# Selenium-doped crystals and their calculated distance to the site's neighbours and change in volume per atom

The table below lists the distance to the site's neighbours and change in volume per atom of 18 selenium-doped crystals, all calculated with Stillinger-Weber in LAMMPS.

\begin{tabular}{lrrrr}
\hline
crystal & crystal structure & defect & mean distance to neighbours (Å) & change in volume (\%) \\
\hline
ZnS & R3m & Se-doped, cell of 32 atoms & 2.42 & 1.4 \\
ZnTe & zinc blende & Se-doped, cell of 32 atoms & 2.49 & -1.4 \\
CdZnS2 & P3m1 & Se-doped, cell of 36 atoms & 2.50 & 0.7 \\
ZnHgS2 & Cm & Se-doped, cell of 36 atoms & 2.51 & 0.7 \\
Zn2HgS3 & P3m1 & Se-doped, cell of 36 atoms & 2.52 & 0.7 \\
Zn2CdHgS4 & R3m & Se-doped, cell of 32 atoms & 2.52 & 0.8 \\
ZnCd5S6 & P3m1 & Se-doped, cell of 36 atoms & 2.53 & 0.7 \\
ZnCd3S4 & P-43m & Se-doped, cell of 32 atoms & 2.55 & 0.7 \\
CdS & zinc blende & Se-doped, cell of 32 atoms & 2.59 & 0.7 \\
ZnCdTe2 & P3m1 & Se-doped, cell of 36 atoms & 2.59 & -1.1 \\
Cd2HgS3 & P3m1 & Se-doped, cell of 36 atoms & 2.60 & 0.6 \\
CdHgS2 & P3m1 & Se-doped, cell of 36 atoms & 2.60 & 0.6 \\
HgS & zinc blende & Se-doped, cell of 32 atoms & 2.61 & 0.6 \\
ZnCd3Te4 & P-43m & Se-doped, cell of 32 atoms & 2.62 & -1.3 \\
Hg2TeS & R3m & Se-doped, cell of 28 atoms & 2.62 & -1.3 \\
Cd5Te4S & R3m & Se-doped, cell of 30 atoms & 2.64 & -1.3 \\
HgCdTe2 & P-4m2 & Se-doped, cell of 32 atoms & 2.66 & -1.2 \\
Cd2HgTe3 & P3m1 & Se-doped, cell of 24 atoms & 2.67 & -1.6 \\
\hline
\end{tabular}

If the crystals are compared in pairs, the one with the larger change in volume per atom mostly has the smaller distance to the site's neighbours. An exception is found in Se-doped CdS and Se-doped ZnTe, where the crystal with the larger change in volume per atom, Se-doped CdS (0.7 % against −1.4 %), has the larger distance to the site's neighbours, 2.59 Å against 2.49 Å. Taking the 10 crystals that contain zinc as one group and the rest as another, the mean distance to the site's neighbours comes to 2.52 Å and 2.62 Å. The largest distance to the site's neighbours in the table belongs to Se-doped Cd2HgTe3 (2.67 Å), the smallest to Se-doped ZnS (2.42 Å).